# Computed birefringence, maximum zone-centre phonon frequency without LO shift, electronic permittivity and effective electron mass for a set of crystals of space group I-4 that contain oxygen

For each of 8 crystals of space group I-4 that contain oxygen, the workflow calculated the birefringence, maximum zone-centre phonon frequency without LO shift, electronic permittivity and effective electron mass with PBEsol, using VASP 6.6.1. The results are collected in the following table.

```
crystal  birefringence, extraordinary less ordinary index  max. phonon at Γ, no LO shift (cm⁻¹)  electronic relative permittivity  electron mass (mₑ)
SnSiO4                                             0.0185                                 937.8                              2.63                 0.6
AlAsO4                                             0.0096                                 949.2                              2.44                 0.6
ScSbO4                                             0.0035                                 897.4                              2.43                 1.6
LiSnBO4                                            0.0277                                 919.6                              3.44                 0.5
BSbO4                                              0.0435                                 912.4                              3.52                 0.6
LiGeBO4                                            0.0143                                 924.1                              3.05                 0.6
CdSO4                                              0.0103                                1050.4                              2.40                 0.7
LiGePO4                                            0.0075                                 959.0                              3.49                 3.9
```

Among all entries, LiGePO4 shows the largest effective electron mass and LiSnBO4 the smallest effective electron mass, with values of 3.9 mₑ and 0.5 mₑ respectively. Across the table, crystals with a higher birefringence mostly have a smaller effective electron mass, although the link is not strict. Not every pair fits the tendency. The birefringence of BSbO4 (0.0435) is higher than that of LiSnBO4 (0.0277), but the effective electron mass of BSbO4, 0.6 mₑ, is larger than the 0.5 mₑ found for LiSnBO4.